Formation energy, density of states near the Fermi level, minimum optical phonon frequency and elastic constant C44 across a set of crystals of three elements

The entries of the following table give the formation energy, density of states near the Fermi level, minimum optical phonon frequency and elastic constant C44 of 13 crystals of three elements, as computed with PW91 in SIESTA 5.4.2.

```
crystal           formation energy (eV/atom)  DOS within 0.2 eV of the Fermi level (states/eV per atom)  min. optical phonon at Γ (cm⁻¹)  C44 (GPa)
TaVC2 (P4/mmm)                       -0.5875                                                       0.51                           201.55      183.1
TaNbC2 (P4/mmm)                      -0.6855                                                       0.35                           175.86      187.4
Al2NiRu (P4/mmm)                     -0.7100                                                       0.36                           163.19      112.8
NbMoN2 (P-6m2)                       -0.8537                                                       0.48                           155.95       99.3
Li2InNi (F-43m)                      -0.1843                                                       0.48                           155.04       47.0
Al2NiRh (P4/mmm)                     -0.8613                                                       0.44                           147.60      114.2
NaTiO3 (P4mm)                        -2.4009                                                       0.58                            75.79        3.8
Sc2PCl3 (P4/mmm)                     -1.6939                                                       0.36                            75.14       17.6
GaH2F (P4/mmm)                       -0.7365                                                       0.07                            73.61       20.2
InH2F (P4/mmm)                       -0.6841                                                       0.07                            63.03       10.0
LaZnPt2 (P4/mmm)                     -0.6989                                                       0.39                            58.66       24.3
TaInO2 (P-6m2)                       -1.9174                                                       0.35                            35.99       21.8
LiLaAg2 (P4/mmm)                     -0.1263                                                       0.67                           -31.70       25.2
```

Sorting the crystals by minimum optical phonon frequency reveals a general tendency for the elastic constant C44 to be higher where the minimum optical phonon frequency is higher. Comparing NaTiO3 with LiLaAg2 shows a departure from the tendency: NaTiO3 has the higher minimum optical phonon frequency (75.79 cm⁻¹ versus -31.70 cm⁻¹) but the lower elastic constant C44 (3.8 GPa versus 25.2 GPa). At 187.4 GPa, the elastic constant C44 of TaNbC2 is highest among these crystals, and at 3.8 GPa, that of NaTiO3 is lowest. Averaged over the 3 crystals that contain tantalum, the elastic constant C44 is 130.8 GPa, compared with 47.4 GPa for the others.

Where the table gives a phonon frequency below zero, this is an imaginary frequency rather than a real one. It tells us that the structure, as given, is not stable.